# Table of mean nearest-neighbour distance and density: crystals that contain silicon

Below are the mean nearest-neighbour distance and density of 13 crystals that contain silicon, as calculated using PBE in VASP 6.6.1. Unlike the other columns, the mean atomic mass is fixed by the formula and not calculated.

\begin{tabular}{lrrrr}
\hline
crystal & structure & mean atomic mass (u) & mean nearest-neighbour distance (Å) & density (g/cm³) \\
\hline
Si7Ge & Amm2 & 33.7 & 2.3723 & 2.688 \\
Na2Al2SiSb & P4mm & 41.6 & 2.8253 & 2.902 \\
Ti2Si2SN4O & Cm & 25.6 & 1.7966 & 3.158 \\
Si4GeC5 & R3m & 24.5 & 1.9041 & 3.758 \\
Si2GeSn & Pmm2 & 61.9 & 2.4732 & 4.159 \\
Si5GeSnC5 & P3m1 & 32.7 & 1.9530 & 4.239 \\
Si3Ge7 & R3m & 59.3 & 2.4310 & 4.344 \\
Si3Sn4C & P3m1 & 71.4 & 2.4138 & 4.744 \\
Si5Pb3 & R3m & 95.3 & 2.5109 & 5.653 \\
Hf4Ti4Si5 & Cmmm & 80.5 & 2.6403 & 7.244 \\
ZrTaSiC & P4/mmm & 78.1 & 2.4691 & 8.566 \\
Ta2SiGe & Pmm2 & 115.7 & 2.6922 & 11.568 \\
Pt4SiGe & P-6m2 & 146.8 & 2.5488 & 15.633 \\
\hline
\end{tabular}

- On the whole, crystals with a higher mean atomic mass also have a larger mean nearest-neighbour distance.
- Compare Si5Pb3 with Na2Al2SiSb: mean atomic mass 95.3 u against 41.6 u, mean nearest-neighbour distance 2.5109 Å against 2.8253 Å. Here the higher mean atomic mass comes with a smaller mean nearest-neighbour distance, contrary to the tendency.
- At the top of the range for mean nearest-neighbour distance is Na2Al2SiSb, with 2.8253 Å. At the bottom is Ti2Si2SN4O, with 1.7966 Å.